Below you will find 10 crystals of space group Fmmm that contain tungsten. Their shear modulus, lattice parameter a and Debye temperature were computed with PET-OMat-S in UPET 0.3.1.

| crystal | shear modulus (GPa) | a (Å) | elastic Debye temperature (K) |
|---|---|---|---|
| WMo6 | 115 | 3.164 | 422 |
| W4Mo3 | 131 | 3.175 | 388 |
| W6Mo | 139 | 3.182 | 368 |
| NbW6 | 121 | 3.199 | 347 |
| NbW4 | 113 | 3.205 | 341 |
| TaW4 | 115 | 3.206 | 327 |
| Ta2WMo2 | 80 | 3.217 | 305 |
| Ti2W5 | 78 | 3.182 | 303 |
| Ta6W | 42 | 3.283 | 204 |
| Nb6W | 24 | 3.286 | 204 |

The largest lattice parameter a in the table belongs to Nb6W (3.286 Å). The smallest lattice parameter a belongs to WMo6 (3.164 Å). On the whole, a larger lattice parameter a goes with a lower Debye temperature in this table. Expect some exceptions. Not every pair follows this. For NbW4 the lattice parameter a is 3.205 Å and the Debye temperature is 341 K. For Ti2W5 they are 3.182 Å and 303 K. So the larger lattice parameter a here comes with the higher Debye temperature. Taking only the 4 crystals that contain molybdenum, the mean lattice parameter a comes to 3.184 Å. The rest of the table gives 3.227 Å.